# The band gaps of crystals of space group Imm2

Below, the band gaps of 17 crystals of space group Imm2 are shown. These values were obtained from PBEsol+D3 calculations in GPAW 26.7.0. The crystal structures were relaxed beforehand with PBEsol. This is a different method. The column of mean atomic mass comes from the formula, not from the calculations. As a rule, band gaps from PBEsol+D3 are smaller than measured ones. Whether each of these crystals can actually be made is not shown by such calculations. Some are known only on paper.

```
crystal      band gap (eV)  mean atomic mass (u)
Ga3AsP2              1.350                  57.7
AlGaInAs3            0.476                  72.7
Al3Sb2P              0.776                  59.2
ZnHgPbTe3            0.468                 142.7
CaSi6N8              3.101                  21.4
Al3SbAs2             0.965                  58.8
MgZnHgTe3            0.691                 112.2
Al3BiAs2             0.589                  73.3
Ga5As3P2             0.992                  63.5
SbAsTe2Se            0.000                 106.2
ZnHgSnTe3            0.174                 127.9
CsKAgBiI5Br          0.663                 120.3
Si2Ge2SnC            0.000                  55.4
BaSi6N8              3.188                  27.9
SrSi6N8              3.131                  24.5
Ge2SnPb2C            0.000                 115.1
BiSbTe2Se            0.000                 133.0
```

- On the whole, the band gap is smaller in crystals whose mean atomic mass is higher. The trend is not without exceptions.
- One exception is MgZnHgTe3 compared with Si2Ge2SnC: MgZnHgTe3 has the higher mean atomic mass of the two (112.2 u against 55.4 u), yet its band gap is larger (0.691 eV against 0.000 eV).
- Consider CaSi6N8 3.101 eV, SrSi6N8 3.131 eV, BaSi6N8 3.188 eV. One element is replaced by the next one down its group. The band gap rises every time.
- Of these crystals, 3 contain nitrogen. Their mean band gap is 3.140 eV. For the others, it is 0.510 eV.